### Table: density of states near the Fermi level and maximum atomic spin moment for crystals that contain titanium

Below are calculated density of states near the Fermi level and maximum atomic spin moment for 10 crystals that contain titanium. The method throughout is r2SCAN, and the code is VASP.

| crystal | structure | DOS within 0.2 eV of the Fermi level (states/eV per atom) | max. spin moment of an atom (μB) |
|---|---|---|---|
| La2TiFeO6 | Fm-3m | 0.3 | 3.78 |
| TiTa2CN2 | P-6m2 | 0.3 | 0.73 |
| La2TiCoO6 | Fm-3m | 0.5 | 2.66 |
| SrTiRu2O6 | P4/mmm | 0.5 | 1.15 |
| TiSnPbC | P3m1 | 0.5 | 1.65 |
| LaSc2TiO6 | R3 | 0.6 | 0.78 |
| Ti2Nb2Cu5Ag | P4mm | 0.6 | 0.35 |
| TiCo4W | F-43m | 0.7 | 1.57 |
| HfTiF6 | Fm-3m | 0.8 | 1.63 |
| Ti2TaCo6 | C222 | 1.0 | 1.29 |

The maximum atomic spin moment ranges from 0.35 μB for Ti2Nb2Cu5Ag up to 3.78 μB for La2TiFeO6. As far as this table goes, the maximum atomic spin moment and the density of states near the Fermi level are not related in any obvious way.

For TiSnPbC the maximum atomic spin moment is 1.65 μB and the density of states near the Fermi level is 0.5 states/eV per atom. For HfTiF6 the maximum atomic spin moment is almost the same, 1.63 μB, but the density of states near the Fermi level is 0.8 states/eV per atom. The 3 crystals that contain lanthanum have a mean maximum atomic spin moment of 2.41 μB. The others average 1.20 μB.